Calculated values of the surface energy relative to the bulk and H2, minimum direct gap and electron affinity are given below for 7 films with (10-10) faces. They were obtained with PBEsol, using VASP 6.6.1.

```
crystal	crystal structure	film	surface energy against bulk and H2 (J/m²)	minimum direct gap (eV)	electron affinity (eV)
SiC(10-10)	P6_3mc	10.7 Å, H-capped	-0.01	2.4	2.52
SnC(10-10)	wurtzite	15.4 Å, H-capped	-0.16	1.5	2.92
SiGe(10-10)	wurtzite	6.8 Å, H-capped	0.22	1.0	3.56
Ge3Sn(10-10)	P-3m1	3.6 Å, H-capped	0.28	1.1	3.64
SiSn(10-10)	P-3m1	7.3 Å, H-capped	0.28	1.0	3.69
GeSn(10-10)	P-3m1	3.7 Å, H-capped	0.28	0.4	4.06
Sn(10-10)	P6_3/mmc	11.9 Å, H-capped	0.42	0.2	4.21
```

The minimum direct gap and the electron affinity are broadly related in the opposite sense, a larger minimum direct gap usually going with a smaller electron affinity. The tendency does not hold for Ge3Sn(10-10) and SiGe(10-10). Here Ge3Sn(10-10) has the larger minimum direct gap (1.1 eV, against 1.0 eV for SiGe(10-10)), but its electron affinity, 3.64 eV, is larger than the 3.56 eV found for SiGe(10-10). At one end of the range lies Sn(10-10), with an electron affinity of 4.21 eV, and at the other end lies SiC(10-10), with an electron affinity of 2.52 eV.